**Crystals that contain cadmium and their density and band gap**

I ran 11 crystals that contain cadmium through VASP 6.6.1 at the r2SCAN+D3(BJ) level. The table gives their density and band gap.

```
crystal                     density (g/cm³)  band gap (eV)
CsCdCl3 (cubic perovskite)            4.079            2.5
CdSe (wurtzite)                       5.569            1.1
CdSnO2 (P4/nmm)                       6.869            1.0
CdSe (NiAs type)                      6.931            0.6
La2Mg5Cd3 (C222)                      4.770            0.0
LiCdH2 (P4/mmm)                       4.385            0.0
CdSn5O6 (Pm)                          6.515            0.0
Cd3As2 (P4_2/nmc)                     6.301            0.0
Cd2AsCl (P3m1)                        4.843            0.0
Ga2CdSnO6 (P-3m1)                     6.421            0.0
Ga2CdSiO6 (P-6m2)                     5.433            0.0
```

In this set, band gap and density look unrelated. The 3 crystals that contain tin have a mean density of 6.602 g/cm³. The others average 5.289 g/cm³.